## A computational survey of change in volume per atom, maximum gap near the Fermi level and distance to the site's neighbours in point defects in crystals that contain barium

Using PBE within the unnamed code, we calculated the change in volume per atom, maximum gap near the Fermi level and distance to the site's neighbours of 14 point defects in crystals that contain barium. The results are collected in the table.

| crystal | crystal structure | defect | change in volume (%) | max. gap near the Fermi level (eV) | mean distance to neighbours (Å) |
|---|---|---|---|---|---|
| Ba2ZrSnO6 | Fm-3m | Cl-doped, cell of 40 atoms | 4.8 | 3.0 | 2.423 |
| Ba2ScTaO6 | P4/mmm | Cl-doped, cell of 40 atoms | 2.8 | 1.5 | 2.459 |
| BaZrO3 | I4/mcm | Sb-doped, cell of 30 atoms | 0.6 | 1.8 | 2.160 |
| Ba2SrHf3O9 | Cmmm | N-doped, cell of 30 atoms | 0.4 | 2.3 | 2.161 |
| Ba3BAsO3 | P6_3/mmc | 5.56% F | 0.1 | 1.5 | 1.500 |
| Ba2SrTi3O9 | Pmm2 | 8.33% Ta | 0.0 | 2.0 | 1.980 |
| Ba2ZrHfO6 | P4/mmm | Cd-doped, cell of 40 atoms | −0.2 | 2.4 | 2.933 |
| BaTi2PbO6 | Imm2 | 12.5% Fe | −0.2 | 0.7 | 1.860 |
| BaSrIn2O5 | Cc | Y-doped, cell of 36 atoms | −0.5 | 1.1 | 2.602 |
| BaSr2Ti3O9 | P-3m1 | V-doped, cell of 45 atoms | −0.6 | 1.5 | 1.941 |
| BaTiO3 | P6_3/mmc | Ni-doped, cell of 30 atoms | −1.6 | 1.1 | 1.962 |
| Ba3P4 | Fdd2 | La-doped, cell of 28 atoms | −2.1 | 0.4 | 3.166 |
| Ba3NaRu2O9 | P6_3/mmc | La-doped, cell of 30 atoms | −2.4 | 0.3 | 2.908 |
| BaS | rock salt | 25% N | −3.7 | 1.4 | 3.201 |

The largest change in volume per atom in the table, 4.8 %, belongs to Cl-doped Ba2ZrSnO6, and the smallest, −3.7 %, to BaS with 25% N. In general, the maximum gap near the Fermi level is larger where the change in volume per atom is larger, although the relation is not strict. This tendency is not without exceptions. Although Cl-doped Ba2ScTaO6 has the larger change in volume per atom (2.8 % against −0.2 % for Cd-doped Ba2ZrHfO6), its maximum gap near the Fermi level of 1.5 eV is smaller than that of Cd-doped Ba2ZrHfO6, 2.4 eV. The mean change in volume per atom is 1.7 % for the 3 crystals that contain zirconium and −0.7 % for all others.